Using r2SCAN in the unnamed plane-wave code, we obtained the densities of 14 crystals of two elements. The table shows them. The mean atomic mass is not a calculated result. It follows from the formula.

```
crystal              density (g/cm³)  mean atomic mass (u)
ZnIr2 (cubic Laves)            15.71                 149.9
WC (WC type)                   15.59                  97.9
Ta2C (CdI2 type)               14.99                 124.6
TaAs (rock salt)               11.82                 127.9
HfO2 (P2_1/c)                  10.10                  70.2
GdCu2 (Imma)                    8.77                  94.8
NbAs (rock salt)                7.67                  83.9
PbS (NiAs type)                 7.36                 119.6
SnTe3 (Fm-3m)                   7.17                 125.4
SnO (P4/nmm)                    6.25                  67.4
InSe (P6_3/mmc)                 5.19                  96.9
Ti3C (I4/mmm)                   5.00                  38.9
AlAs (NiAs type)                4.68                  51.0
SiO2 (fluorite)                 4.30                  20.0
```

A trend links the two properties. When the density is higher, the mean atomic mass is usually higher as well. HfO2 and SnTe3 go against this trend. The density of HfO2 is higher (10.10 g/cm³ against 7.17 g/cm³). Yet its mean atomic mass is lower: 70.2 u against 125.4 u. More space per atom makes SnTe3 less dense than HfO2. The volume per atom is 29.0 Å³ for SnTe3 and 11.5 Å³ for HfO2. This more than offsets the heavier atoms of SnTe3. ZnIr2 and WC nearly match in density: 15.71 g/cm³ against 15.59 g/cm³. In mean atomic mass they do not: 149.9 u against 97.9 u.